Mean nearest-neighbour distance and density in crystals of space group Fmmm

The mean nearest-neighbour distance and density of 14 crystals of space group Fmmm follow. They were calculated with VASP, using PBEsol. The mean atomic mass is taken directly from the formula.

```
crystal,mean nearest-neighbour distance (Å),density (g/cm³),mean atomic mass (u)
TaAlN2O,1.97,7.07,50.4
Mn4Al8Co2CuAu,2.52,6.65,50.9
Mn2Co,2.37,8.84,56.3
CaPd2P2,2.47,6.41,63.0
TiMo6,2.69,9.63,89.1
In2TeS,2.81,5.76,97.3
Nb6W,2.78,10.26,105.9
MnHg2Ge2,2.48,10.39,120.3
Nb2W,2.76,12.20,123.2
ReMo2,2.69,13.87,126.0
MnHg2Sn2,2.61,10.32,138.7
Ta3Mo2,2.72,14.66,146.9
Hf2W,2.76,15.71,180.3
TaW4,2.73,18.97,183.3
```

The density and the mean atomic mass tend to rise together. A higher density usually comes with a higher mean atomic mass. Not every pair fits. For TaAlN2O the density is 7.07 g/cm³ and the mean atomic mass is 50.4 u. For In2TeS they are 5.76 g/cm³ and 97.3 u. The mean atomic mass of TaAlN2O is lower, although its density is higher. In2TeS is less dense than TaAlN2O because its atoms take up more room. The volumes per atom are 28.1 Å³ and 11.8 Å³. This more than offsets the heavier atoms of In2TeS.